## Computed distance to the site's neighbours and maximum gap near the Fermi level across nitrogen-doped crystals

The table lists distance to the site's neighbours and maximum gap near the Fermi level for 14 nitrogen-doped crystals, all calculated with PBEsol in VASP.

| crystal | crystal structure | defect | mean distance to neighbours (Å) | max. gap near the Fermi level (eV) |
|---|---|---|---|---|
| W3MoO12 | P4 | N-doped, cell of 32 atoms | 1.81 | 0.2 |
| Cu2O | P4_2/nnm | N-doped, +0.8% biaxial strain in the (001) plane, cell of 24 atoms | 1.79 | 0.5 |
| ScInCu2O4 | P-3m1 | N-doped, cell of 32 atoms | 1.76 | 0.6 |
| SrLi2Nb2O7 | Cmcm | N-doped, cell of 24 atoms | 2.12 | 0.6 |
| GeO2 | P4_2/mnm | N-doped, cell of 24 atoms | 1.92 | 0.7 |
| Si5GeC6 | P3m1 | N-doped, cell of 48 atoms | 1.92 | 1.0 |
| WSb2O6 | P-1 | N-doped, cell of 36 atoms | 1.80 | 1.0 |
| MgZn3O4 | P3m1 | N-doped, cell of 32 atoms | 1.93 | 1.0 |
| ScZnInO4 | R3m | N-doped, cell of 28 atoms | 2.06 | 1.0 |
| Rb3NbO8 | I-42m | N-doped, cell of 24 atoms | 1.37 | 1.3 |
| Zn2SeS | P-4m2 | N-doped, +2% biaxial strain in the (001) plane, cell of 32 atoms | 1.96 | 1.3 |
| SiC | Cmc2_1 | N-doped, +2% biaxial strain in the (11-20) plane, cell of 32 atoms | 1.94 | 1.5 |
| ZrHfSi2O8 | I-4 | N-doped, cell of 24 atoms | 1.73 | 2.9 |
| YIO | – | N-doped, sheet, cell of 24 atoms | 2.20 | 3.5 |

Range of distance to the site's neighbours: from 1.37 Å for N-doped Rb3NbO8 up to 2.20 Å for N-doped YIO. The maximum gap near the Fermi level does not follow the distance to the site's neighbours in any obvious way across these crystals.